**Point defects in crystals that contain tantalum and their density of states near the Fermi level and distance to the site's neighbours**

This table covers 8 point defects in crystals that contain tantalum. It gives their density of states near the Fermi level and distance to the site's neighbours, calculated with PBEsol. The program was Quantum ESPRESSO 7.5.

| crystal | crystal structure | defect | DOS within 0.4 eV of the Fermi level (states/eV per atom) | mean distance to neighbours (Å) |
|---|---|---|---|---|
| TaAl3 | I4/mmm | 6.67% Zn | 0.209 | 2.801 |
| Ta3Au | Pm-3n | 25% Zn | 0.847 | 2.791 |
| TaNb2N3 | P2_1/m | 16.7% F | 0.423 | 2.461 |
| HfTaC2 | R-3m | Zr-doped, cell of 28 atoms | 0.268 | 2.305 |
| TaNb3N4 | Fmm2 | 12.5% B | 0.340 | 2.234 |
| Ta3AlC2 | P6_3/mmc | 25% N | 0.284 | 2.203 |
| Ta3Nb2C5 | C2/m | 16.7% W | 0.344 | 2.201 |
| TaW2MoN4 | Amm2 | 8.33% C | 0.408 | 2.190 |

The distance to the site's neighbours ranges from 2.190 Å for TaW2MoN4 with 8.33% C to 2.801 Å for TaAl3 with 6.67% Zn. There is no clear link between the distance to the site's neighbours and the density of states near the Fermi level in these data.

A close distance to the site's neighbours does not imply a close density of states near the Fermi level. For TaAl3 with 6.67% Zn the values are 2.801 Å and 0.209 states/eV per atom. For Ta3Au with 25% Zn they are 2.791 Å and 0.847 states/eV per atom. The mean distance to the site's neighbours is 2.236 Å for the 3 crystals that contain carbon, and 2.495 Å for the rest.